Using PBEsol as implemented in GPAW, we computed the densities of states near the Fermi level of 10 crystals of two elements, and the table shows them side by side. The structures themselves come from an earlier relaxation with PBE. No calculation is behind the mean atomic mass. The formula of each crystal determines it.

```
crystal  structure  DOS within 0.2 eV of the Fermi level (states/eV per atom)  mean atomic mass (u)
Be5Pd        F-43m                                                        0.1                    25
WPb2        P6_222                                                        0.7                   199
PdPb2       I4/mcm                                                        0.5                   174
WP            Pnma                                                        0.4                   107
NiRu5        P-6m2                                                        1.0                    94
SiGe2         Pnnm                                                        0.3                    58
LiCd         Fd-3m                                                        0.3                    60
Ga5Bi         R-3m                                                        0.4                    93
WAs2          C2/m                                                        0.4                   111
Ta3Si        Pm-3n                                                        1.1                   143
```

Of all the crystals listed, Ta3Si has the highest density of states near the Fermi level (1.1 states/eV per atom) and Be5Pd the lowest density of states near the Fermi level (0.1 states/eV per atom). In most rows, mean atomic mass and density of states near the Fermi level move together: a higher mean atomic mass usually comes with a higher density of states near the Fermi level. The rule does not hold for every pair. WPb2 has a higher mean atomic mass than Ta3Si (199 u against 143 u), yet a lower density of states near the Fermi level (0.7 states/eV per atom against 1.1 states/eV per atom). NiRu5 and Ga5Bi have nearly the same mean atomic mass, 94 u and 93 u, yet their densities of states near the Fermi level differ clearly: 1.0 states/eV per atom against 0.4 states/eV per atom.